### Computed maximum shift of a host atom, outward shift of the neighbours, defect formation energy and density of states near the Fermi level of selected point defects in crystals that contain boron

The table lists the maximum shift of a host atom, outward shift of the neighbours, defect formation energy and density of states near the Fermi level of 10 point defects in crystals that contain boron. All values were calculated with r2SCAN in VASP 6.6.1.

```
crystal  crystal structure                                     defect  max. shift of a host atom (Å)  mean outward shift of neighbours (Å)  defect formation energy (eV)  DOS within 0.4 eV of the Fermi level (states/eV per atom)
RhB              NiAs type         Rh-on-B antisite, cell of 32 atoms                            0.2                                  0.18                         5.142                                                      0.309
B13C2                 R-3m  B vacancy (next to 2 C), cell of 29 atoms                            0.1                                  0.13                         0.740                                                      0.131
MgSi2B2               Pnnm               Mg vacancy, cell of 29 atoms                            0.1                                 -0.02                         2.288                                                      0.256
AlRe2B2               Cmmm               Al vacancy, cell of 24 atoms                            0.1                                 -0.01                         1.364                                                      0.266
Ru2B3             P6_3/mmc               Ru vacancy, cell of 39 atoms                            0.1                                 -0.07                         3.062                                                      0.196
Fe2B                I4/mcm                B vacancy, cell of 23 atoms                            0.1                                 -0.02                         1.693                                                      0.564
YB4                 P4/mbm                Y vacancy, cell of 39 atoms                            0.1                                  0.00                         4.673                                                      0.128
MgHfB4                Pmmm        Mg-on-Hf antisite, cell of 24 atoms                            0.0                                  0.02                         2.431                                                      0.174
YB2                 P6/mmm                Y vacancy, cell of 23 atoms                            0.0                                  0.00                         4.735                                                      0.250
YB6                  Pm-3m                Y vacancy, cell of 27 atoms                            0.0                                 -0.01                         3.001                                                      0.056
```

Sorted by defect formation energy, the table starts with the B vacancy in B13C2 at 0.740 eV. It ends with the Rh-on-B antisite in RhB at 5.142 eV. A crystal's outward shift of the neighbours gives no clear hint of its defect formation energy in this set. The 3 crystals that contain yttrium have a mean defect formation energy of 4.136 eV. The others have a mean of 2.389 eV. All defects are taken as neutral. Atoms are exchanged with the pure elements.